Mean nearest-neighbour distance and formation energy of crystals of space group C222, as calculated

For 12 crystals of space group C222 we calculated the mean nearest-neighbour distance and formation energy with LDA in VASP, and the table collects the results. The column with the mean atomic mass needs no calculation at all. You can read it off the formula.

| crystal | mean nearest-neighbour distance (Å) | mean atomic mass (u) | formation energy (eV/atom) |
|---|---|---|---|
| TiSi2O6 | 1.634 | 22.2 | −3.17 |
| HfSi2O6 | 1.648 | 36.7 | −3.27 |
| ZrSi2O6 | 1.651 | 27.0 | −3.23 |
| NbV3O8 | 1.903 | 31.1 | −2.77 |
| Nb3VO8 | 1.949 | 38.1 | −2.90 |
| Nb8CN5 | 2.139 | 58.9 | −1.26 |
| AlGa5Sb4As2 | 2.545 | 84.4 | −0.16 |
| Mg3Cu5 | 2.576 | 48.8 | −0.02 |
| Ta4Al11Pt | 2.660 | 76.0 | −0.38 |
| Ta2NbAl6 | 2.688 | 68.5 | −0.08 |
| Mg3Cu2Ag3 | 2.693 | 65.5 | −0.12 |
| CdHg2Te3 | 2.787 | 149.4 | −0.21 |

Roughly speaking, the crystals that have the higher mean atomic mass are also the ones with the larger mean nearest-neighbour distance, though there are exceptions. One pair that breaks the pattern is AlGa5Sb4As2 and Mg3Cu2Ag3. The mean atomic mass of AlGa5Sb4As2 is 84.4 u and that of Mg3Cu2Ag3 is 65.5 u, yet the mean nearest-neighbour distance of AlGa5Sb4As2, 2.545 Å, is smaller than the 2.693 Å of Mg3Cu2Ag3.

Here is a series that isn't monotonic: TiSi2O6 1.634 Å, ZrSi2O6 1.651 Å, HfSi2O6 1.648 Å. One element moves down its group, and the mean nearest-neighbour distance changes direction along the way. Of all the crystals here, CdHg2Te3 has the largest mean nearest-neighbour distance, at 2.787 Å, and TiSi2O6 has the smallest, at 1.634 Å.